A table of work function and density of states near the Fermi level for films with (110) faces

We start with a table of 17 films with (110) faces. Its columns show the work function and density of states near the Fermi level, each calculated with GPAW at the r2SCAN level. These calculations start from crystal structures that had been relaxed with another method, namely PBEsol.

```
crystal,crystal structure,film,work function (eV),DOS within 0.2 eV of the Fermi level (states/eV per atom)
CuIr(110),P4/mmm,15.0 Å,5.2,1.51
Hf2Pd(110),I4/mmm,6.9 Å,4.0,0.98
Mo(110),bcc,4.4 Å,4.4,0.96
BaHg(110),CsCl type,14.4 Å,2.5,0.76
Sc2TaNbGa4(110),–,"8 Å, Ta at the surface",3.8,0.61
AlCo2Ge(110),–,"8 Å, Ge at the surface",4.9,0.61
HfRu(110),CsCl type,9.1 Å,4.5,0.56
CoSi2(110),fluorite,9.4 Å,5.0,0.51
MoSiGe(110),I4mm,11.5 Å,4.2,0.45
In4Cu(110),Ccce,8.2 Å,4.0,0.44
AlCu(110),P4/mmm,7.9 Å,4.6,0.43
AlPt(110),P2_13,6.9 Å,4.6,0.43
NbC(110),zinc blende,10.2 Å,3.9,0.39
Al(110),–,"7 Å, Al at the surface",4.0,0.37
Al5Cu2(110),–,"10 Å, Cu at the surface",4.3,0.31
Au(110),bcc,9.2 Å,5.1,0.29
Li2GaIr(110),F-43m,6.3 Å,3.7,0.22
```

There is no clear link between the density of states near the Fermi level and the work function among these crystals. The density of states near the Fermi level ranges from 0.22 states/eV per atom for Li2GaIr(110) up to 1.51 states/eV per atom for CuIr(110).